### Table of effective electron mass and effective hole mass: crystals that contain zinc

Listed below are effective electron mass and effective hole mass of 18 crystals that contain zinc. All values were calculated with PBE using VASP 6.6.1. Structures come from an earlier relaxation with PBEsol.

```
crystal        structure  electron mass (mₑ)  hole mass (mₑ)
ZnCdSn2O6             R3               0.185            2.46
Zn3Cd3Te2Se3S         Cm               0.087            0.23
LiZnPO4              I-4               0.533            2.83
ZnCd3HgTe5            Cm               0.045            0.12
Zn3HgTe4          P6_3mc               0.062            0.17
ZnCdSi2S6             R3               0.581            0.66
MgZnHg2Te4           I-4               0.052            0.13
ZnCdHgTe3           Imm2               0.032            0.08
MgZnGeO3            P3m1               0.662            1.54
ZnCdGeO4            Imma               0.203            1.11
ZnGa2Se4             I-4               0.136            0.27
Zn2CdHgTe4            Cm               0.046            0.11
Zn5Se2S3             R3m               0.150            0.34
MgZn2HgTe4         I-42m               0.089            0.20
Zn8SeS7             P3m1               0.170            0.44
ZnTe              P6_3mc               0.093            0.21
CdZnS2              P3m1               0.154            0.41
Zn6SeS5             P3m1               0.167            0.42
```

As a rule, though not in every case, the crystals with a larger effective hole mass also have a larger effective electron mass. The tendency fails for ZnCdSn2O6 and ZnCdSi2S6: effective hole mass 2.46 mₑ against 0.66 mₑ, effective electron mass 0.185 mₑ against 0.581 mₑ. The crystal with the larger effective hole mass, ZnCdSn2O6, has the smaller effective electron mass. The largest effective hole mass is that of LiZnPO4, at 2.83 mₑ, and the smallest is that of ZnCdHgTe3, at 0.08 mₑ.